Change in volume per atom, distance to the site's neighbours and density of states near the Fermi level for a set of point defects in crystals that contain platinum

The following table summarises the change in volume per atom, distance to the site's neighbours and density of states near the Fermi level obtained so far for 9 point defects in crystals that contain platinum. Every value comes from a calculation with PBE, run in SIESTA.

```json
[
  {"crystal": "Pt2SiGe", "crystal structure": "Pm", "defect": "25% Al", "change in volume (%)": 0.108, "mean distance to neighbours (Å)": 2.709, "DOS within 0.4 eV of the Fermi level (states/eV per atom)": 0.271},
  {"crystal": "La2AuPt", "crystal structure": "Amm2", "defect": "8.33% Sr", "change in volume (%)": 0.433, "mean distance to neighbours (Å)": 3.229, "DOS within 0.4 eV of the Fermi level (states/eV per atom)": 0.783},
  {"crystal": "Al4Ni3Pt", "crystal structure": "P4/mmm", "defect": "8.33% Ag", "change in volume (%)": 2.280, "mean distance to neighbours (Å)": 2.595, "DOS within 0.4 eV of the Fermi level (states/eV per atom)": 0.400},
  {"crystal": "Ni7Pt", "crystal structure": "C2/m", "defect": "14.3% Pd", "change in volume (%)": 5.162, "mean distance to neighbours (Å)": 2.595, "DOS within 0.4 eV of the Fermi level (states/eV per atom)": 1.491},
  {"crystal": "NiPt4Si5", "crystal structure": "P3m1", "defect": "20% Al", "change in volume (%)": 0.346, "mean distance to neighbours (Å)": 2.541, "DOS within 0.4 eV of the Fermi level (states/eV per atom)": 0.377},
  {"crystal": "PdPt3Si4", "crystal structure": "Pm", "defect": "16.7% Ni, +1% biaxial strain in the (010) plane", "change in volume (%)": -1.903, "mean distance to neighbours (Å)": 2.618, "DOS within 0.4 eV of the Fermi level (states/eV per atom)": 0.271},
  {"crystal": "Li4Ga2PdPt", "crystal structure": "R3m", "defect": "Ge-doped, cell of 32 atoms", "change in volume (%)": -0.097, "mean distance to neighbours (Å)": 2.618, "DOS within 0.4 eV of the Fermi level (states/eV per atom)": 0.328},
  {"crystal": "PtIrSiGe", "crystal structure": "Pm", "defect": "12.5% Al", "change in volume (%)": 0.353, "mean distance to neighbours (Å)": 2.665, "DOS within 0.4 eV of the Fermi level (states/eV per atom)": 0.226},
  {"crystal": "Cu3PtSn4", "crystal structure": "P2/m", "defect": "8.33% Zn", "change in volume (%)": 0.808, "mean distance to neighbours (Å)": 2.768, "DOS within 0.4 eV of the Fermi level (states/eV per atom)": 0.375}
]
```

Among these crystals, Ni7Pt with 14.3% Pd has the largest change in volume per atom, at 5.162 %, while PdPt3Si4 with 16.7% Ni has the smallest, at −1.903 %. There is a general tendency for the change in volume per atom to be larger where the density of states near the Fermi level is higher, even if not every crystal follows it.

Against this trend, Ge-doped Li4Ga2PdPt combines a higher density of states near the Fermi level than PtIrSiGe with 12.5% Al (0.328 states/eV per atom versus 0.226 states/eV per atom) with a change in volume per atom that is smaller (−0.097 % versus 0.353 %). Taking the mean change in volume per atom separately, we obtain 2.596 % for the 3 crystals that contain nickel and −0.050 % for all others.